## Table of elastic constant C12 and shear modulus for a set of crystals that contain sulfur

For this screening we calculated the elastic constant C12 and shear modulus of 7 crystals that contain sulfur using PBEsol as implemented in the unnamed code, and the results are collected in the table.

| crystal | C12 (GPa) | shear modulus (GPa) |
|---|---|---|
| Hg6Se5S (R3) | 46 | 14 |
| TaCu3S4 (I-42m) | 84 | 20 |
| GaInS3 (P6_3/mmc) | 82 | 27 |
| MgHg3S4 (P3m1) | 52 | 16 |
| Li3NbS4 (P-43m) | 1 | 6 |
| MgCdSeS (P3m1) | 45 | 16 |
| Zn3CdS4 (P-43m) | 62 | 29 |

Sorting the table by elastic constant C12 shows that the shear modulus mostly increases along with it, in the sense that a higher elastic constant C12 tends to go with a higher shear modulus. Not every crystal fits, though. TaCu3S4 has an elastic constant C12 of 84 GPa against 62 GPa for Zn3CdS4, but its shear modulus, at 20 GPa, is lower than the 29 GPa of Zn3CdS4. Zn3CdS4 stands out with the highest shear modulus in the table (29 GPa), and Li3NbS4 has the lowest shear modulus (6 GPa).